This table contains calculated values of band gap, ionisation energy and electron affinity for 14 films with (001) faces. The calculations used HSE06@PBE and were carried out in GPAW 26.7.0. The geometries are those obtained from an earlier relaxation with r2SCAN.

```
crystal,crystal structure,film,band gap (eV),ionisation energy (eV),electron affinity (eV)
NaBF4(001),Cmcm,13.7 Å,10.071,11.102,1.0
BeO(001),P4_2/mnm,8.1 Å,7.073,8.324,1.3
NaCl(001),rock salt,5.6 Å,6.399,7.862,1.5
Ta2O5(001),C2/c,8.0 Å,4.846,9.489,4.6
GeO2(001),P4_12_12,7.2 Å,4.151,9.386,5.2
AlN(001),rock salt,4.0 Å,4.139,5.766,1.6
CaSe(001),rock salt,5.9 Å,3.659,5.486,1.8
MgZnO2(001),–,"8 Å, Zn at the surface",3.132,6.282,3.1
Si(001),diamond,"5.4 Å, H-capped",2.726,5.784,3.1
InI(001),Cmcm,4.7 Å,2.578,5.725,3.1
SnO2(001),Pbcn,5.3 Å,2.392,8.637,6.2
LuAgSe2(001),P2_12_12_1,20.1 Å,2.235,6.369,4.1
Li4HN(001),I4_1/a,4.9 Å,2.043,3.340,1.3
YN(001),rock salt,7.4 Å,1.487,3.888,2.4
```

The data show a tendency for a larger band gap to go with a higher ionisation energy. The tendency does not hold for AlN(001) compared with SnO2(001). Although the band gap of AlN(001) is larger (4.139 eV against 2.392 eV), its ionisation energy, 5.766 eV, is lower than the 8.637 eV of SnO2(001). Of all entries, NaBF4(001) has the largest band gap, 10.071 eV, and YN(001) the smallest, 1.487 eV.